**Summary of calculated surface energy and band gap in films with (110) faces that contain oxygen**

We calculated the surface energy and band gap of 12 films with (110) faces that contain oxygen with PBE, using VASP 6.6.1, and collect the results here.

| crystal | crystal structure | film | surface energy (J/m²) | band gap (eV) |
|---|---|---|---|---|
| IrO2(110) | rutile | 9.6 Å | 1.446 | 0.00 |
| Mg2ZnCdO4(110) | P4mm | 8.9 Å | 0.514 | 1.08 |
| YNbO4(110) | C2/c | 9.6 Å | 0.997 | 3.49 |
| HfTiO4(110) | I4_1/amd | 9.6 Å | 0.816 | 3.11 |
| SrEuO2(110) | P4/mmm | 5.1 Å | 0.421 | 0.00 |
| MnO(110) | rock salt | 6.3 Å | 1.112 | 0.00 |
| CaO(110) | rock salt | 6.8 Å | 1.397 | 2.22 |
| TiTaO4(110) | I4_1md | 7.1 Å | 0.838 | 0.00 |
| GeSnO4(110) | I4_1md | 9.4 Å | 0.815 | 1.49 |
| LaNO4(110) | I4_1/amd | 7.5 Å | 0.473 | 3.05 |
| SnSiO4(110) | I4_1/amd | 9.3 Å | 0.953 | 1.73 |
| AgBiO2(110) | Pmc2_1 | 10.6 Å | 0.168 | 1.58 |

Sorting the crystals by surface energy does not put them in any recognizable order of band gap. Of all the crystals listed, IrO2(110) has the highest surface energy (1.446 J/m²) and AgBiO2(110) the lowest (0.168 J/m²). A similar surface energy does not mean a similar band gap. For HfTiO4(110) and GeSnO4(110) the surface energy is 0.816 J/m² and 0.815 J/m², but the band gap is 3.11 eV and 1.49 eV.